# Crystals of space group R3m compared by minimum optical phonon frequency and volume per atom

Calculations with PET-OMat-S, run in UPET, supplied the minimum optical phonon frequency and volume per atom of the 10 crystals of space group R3m collected in the table below.

| crystal | min. optical phonon at Γ (cm⁻¹) | volume per atom (Å³) |
|---|---|---|
| TiMoHN | 189.6 | 9.342 |
| VCrSiC | 122.5 | 11.138 |
| Al4PN3 | 111.7 | 12.616 |
| InAlN2 | 143.6 | 13.247 |
| Al2Cu2Ag | 64.3 | 14.556 |
| Al2GaIn2As5 | 34.2 | 25.944 |
| Al3Ga2Sb2As3 | 38.3 | 26.315 |
| AlGa6Sb3As4 | 28.9 | 26.358 |
| ZnCd7Te4S4 | 15.4 | 30.233 |
| GeSn4Te4S | 23.6 | 30.704 |

As a rule, crystals with a larger volume per atom here have a lower minimum optical phonon frequency, though the pattern is not without exceptions. Not every crystal follows suit. Although InAlN2 exceeds VCrSiC in volume per atom, with 13.247 Å³ against 11.138 Å³, its minimum optical phonon frequency of 143.6 cm⁻¹ is higher than that of VCrSiC, which is 122.5 cm⁻¹.